Below are the mean nearest-neighbour distance and surface energy of 6 films with (110) faces. We calculated them with PET-OMat-S, using UPET.

| crystal | crystal structure | film | mean nearest-neighbour distance (Å) | surface energy (J/m²) |
|---|---|---|---|---|
| PbBi(110) | P4/mmm | 10.0 Å | 3.4347 | 0.296 |
| RuGe(110) | CsCl type | 8.6 Å | 2.5693 | 1.190 |
| Al2Cu(110) | antifluorite | 16.4 Å | 2.4950 | 1.270 |
| Ti2Cd(110) | I4/mmm | 4.1 Å | 2.8027 | 1.420 |
| AlN(110) | zinc blende | 4.6 Å | 1.8329 | 2.350 |
| ScN(110) | rock salt | 11.1 Å | 2.1700 | 2.684 |

PbBi(110) has the largest mean nearest-neighbour distance in the table, at 3.4347 Å. AlN(110) has the smallest mean nearest-neighbour distance, at 1.8329 Å. On the whole, a crystal with a larger mean nearest-neighbour distance has a lower surface energy. This is a tendency, not a law. Ti2Cd(110) is an exception. Its mean nearest-neighbour distance is larger than that of RuGe(110) (2.8027 Å against 2.5693 Å). Yet its surface energy is higher: 1.420 J/m² against 1.190 J/m².